### Crystals that contain nitrogen: bulk modulus, minimum optical phonon frequency, volume per atom and Young's modulus

We calculated bulk modulus, minimum optical phonon frequency, volume per atom and Young's modulus for 12 crystals that contain nitrogen with PET-OMat-S, using UPET, and put the results in the table below.

```
crystal            bulk modulus (GPa)  min. optical phonon at Γ (cm⁻¹)  volume per atom (Å³)  Young's modulus (GPa)
GaB3SbN3 (R3m)                  75.04                            184.3                 15.45                  94.14
AlGa3P3N (Pmm2)                 90.50                             84.7                 17.99                 141.31
Hf2SiN4 (Cc)                   157.99                             69.3                 11.84                 198.84
AgPN2 (I-42d)                  173.72                             93.1                 11.27                 213.32
Mn2GaCoN (P4/mmm)              178.32                             98.4                 10.75                 202.79
Ti8CN3 (Cmmm)                  194.47                            161.5                 12.61                 299.98
La2TaNbN4 (P-6m2)              204.84                             80.6                 13.56                 279.50
HfTiVN3 (P3m1)                 237.85                            121.1                 10.12                 345.39
ZrHf2CN2 (I4/mmm)              241.10                            122.7                 12.13                 388.46
TiMoCN (R3m)                   271.67                            143.1                 10.08                 353.94
TiNb2N3 (I4/mmm)               280.71                             96.5                 10.63                 291.19
ZrNbMo2N4 (P2/m)               290.89                           −182.6                 10.88                 437.40
```

The highest Young's modulus in the table belongs to ZrNbMo2N4, at 437.40 GPa, and the lowest to GaB3SbN3, at 94.14 GPa. There's a general trend here: the higher the bulk modulus, the higher the Young's modulus, more or less. TiNb2N3 and HfTiVN3 don't follow the trend. The bulk modulus of TiNb2N3 is 280.71 GPa, that of HfTiVN3 237.85 GPa, yet TiNb2N3 has the lower Young's modulus: 291.19 GPa against 345.39 GPa. Any phonon frequency listed below zero is really an imaginary frequency. When that shows up, we read it as the structure not being stable in this form.